**Data on point defects in crystals that contain silicon: outward shift of the neighbours and gap between filled and empty levels**

Below are the outward shift of the neighbours and gap between filled and empty levels of 6 point defects in crystals that contain silicon. All values come from PBE calculations run in the unnamed plane-wave code.

| crystal | crystal structure | defect | mean outward shift of neighbours (Å) | gap between filled and empty levels (eV) |
|---|---|---|---|---|
| Si3SnO8 | Immm | Sn-on-Si antisite (4-fold site), cell of 36 atoms | 0.22 | 3.14 |
| Hf2SiSnO8 | I-4m2 | Sn-on-Hf antisite (4-fold site), cell of 48 atoms | −0.04 | 2.71 |
| Si6GeSn | P-42m | Sn-on-Si antisite (next to 1 Ge, 2 Si and 1 Sn), cell of 32 atoms | 0.17 | 0.07 |
| Si3Ge10Sn3 | Imm2 | Ge-on-Sn antisite (next to 2 Ge and 2 Si), cell of 32 atoms | −0.11 | 0.00 |
| Si2Ge13Sn | P3m1 | Ge vacancy (site 8 of 13), cell of 63 atoms | −0.45 | 0.00 |
| SiGe4Sn3 | Cm | Sn-on-Si antisite, −0.5% biaxial strain in the (11-20) plane, cell of 32 atoms | 0.16 | 0.00 |

The largest outward shift of the neighbours in the table belongs to the Sn-on-Si antisite in Si3SnO8, at 0.22 Å, and the smallest to the Ge vacancy in Si2Ge13Sn, at −0.45 Å. Across the table, the gap between filled and empty levels tends to be larger in crystals whose outward shift of the neighbours is larger. The Sn-on-Si antisite in Si6GeSn and the Sn-on-Hf antisite in Hf2SiSnO8 go against this tendency. The outward shift of the neighbours of the Sn-on-Si antisite in Si6GeSn is larger (0.17 Å against −0.04 Å), yet its gap between filled and empty levels is smaller: 0.07 eV against 2.71 eV.